### Results for crystals of three elements: maximum atomic spin moments

For 10 crystals of three elements, the maximum atomic spin moments come from calculations with LDA in FLEUR. The table collects them. The mean atomic mass is not a result of the calculations. It follows from the formula.

| crystal | max. spin moment of an atom (μB) | mean atomic mass (u) |
|---|---|---|
| FeNiB2 (Amm2) | 0.5 | 34.04 |
| MnCoAs (P4/nmm) | 2.5 | 62.93 |
| YGa6Fe6 (Immm) | 1.7 | 64.79 |
| Fe2Co9Pt (P4/mmm) | 2.1 | 69.76 |
| Mn4Hg3Pd (Im-3m) | 3.3 | 115.99 |
| Mn4Zn3Pd (Im-3m) | 2.9 | 65.29 |
| ScGa6Fe6 (Immm) | 1.6 | 61.41 |
| Fe2Pd9Pt (P4/mmm) | 3.1 | 105.38 |
| HfGa6Fe6 (Immm) | 1.6 | 71.68 |
| MnFeGe2 (P6/mmm) | 1.3 | 64.01 |

The maximum atomic spin moment is largest for Mn4Hg3Pd (3.3 μB) and smallest for FeNiB2 (0.5 μB). As a tendency, the mean atomic mass is higher in crystals whose maximum atomic spin moment is larger. Compare MnCoAs with HfGa6Fe6. The maximum atomic spin moment is 2.5 μB for MnCoAs and 1.6 μB for HfGa6Fe6. The mean atomic mass is 62.93 u for MnCoAs and 71.68 u for HfGa6Fe6, so it is lower for the crystal with the larger maximum atomic spin moment. The mean maximum atomic spin moment is 3.1 μB for the 3 crystals that contain palladium, and 1.6 μB for the others.